The following table gives the outward shift of the neighbours and defect formation energy for 7 palladium vacancies in crystals that contain palladium. Every entry is the result of a PBEsol calculation performed with VASP 6.6.1.

| crystal | crystal structure | defect | mean outward shift of neighbours (Å) | defect formation energy (eV) |
|---|---|---|---|---|
| PdPtSi2 | P2_1/m | Pd vacancy, cell of 31 atoms | -0.09 | 1.85 |
| Pd3Pb2S2 | R-3m | Pd vacancy, cell of 27 atoms | -0.17 | 0.59 |
| Pd2TeSe3 | Pc | Pd vacancy (next to 4 Se and 2 Te), cell of 23 atoms | -0.03 | 0.89 |
| NiPdGe | P4/nmm | Pd vacancy, cell of 23 atoms | -0.02 | 1.56 |
| AuPd | R-3m | Pd vacancy, cell of 31 atoms | -0.03 | 1.26 |
| Pd2As | P-62m | Pd vacancy (11-fold site), cell of 26 atoms | 0.01 | 0.06 |
| Cs2PdI6 | Fm-3m | Pd vacancy, cell of 35 atoms | 0.38 | 3.01 |

I have looked for a pattern linking outward shift of the neighbours and defect formation energy in these data and found none that is clear. Of the crystals in the table, the Pd vacancy in Cs2PdI6 has the highest defect formation energy, 3.01 eV, and the Pd vacancy in Pd2As the lowest, 0.06 eV.